Given below are mean nearest-neighbour distance and surface energy of 8 films with (100) faces that contain selenium, as calculated with PET-OMat-S+D3(BJ) using UPET.

```
crystal,crystal structure,film,mean nearest-neighbour distance (Å),surface energy (J/m²)
In4Se3(100),Pnnm,12.1 Å,2.781,0.45
Zn2SeS(100),Pmn2_1,7.8 Å,2.322,0.53
Zn4CdSe5(100),I-4m2,8.1 Å,2.439,0.51
Hg3Te2Se(100),I-4m2,6.8 Å,2.736,0.29
Cd5Te2Se3(100),Imm2,9.0 Å,2.657,0.39
ZnCd2SeS2(100),Imm2,4.1 Å,2.366,0.46
MgCd2Se3(100),I-4m2,10.7 Å,2.586,0.52
Hg5Te3Se2(100),C2,15.4 Å,2.658,0.37
```

- Of all entries, In4Se3(100) has the largest mean nearest-neighbour distance (2.781 Å) and Zn2SeS(100) the smallest (2.322 Å).
- A larger mean nearest-neighbour distance mostly goes with a lower surface energy here.
- Compare In4Se3(100) (mean nearest-neighbour distance 2.781 Å, surface energy 0.45 J/m²) with Hg5Te3Se2(100) (mean nearest-neighbour distance 2.658 Å, surface energy 0.37 J/m²). In4Se3(100) has the larger mean nearest-neighbour distance, yet the higher surface energy.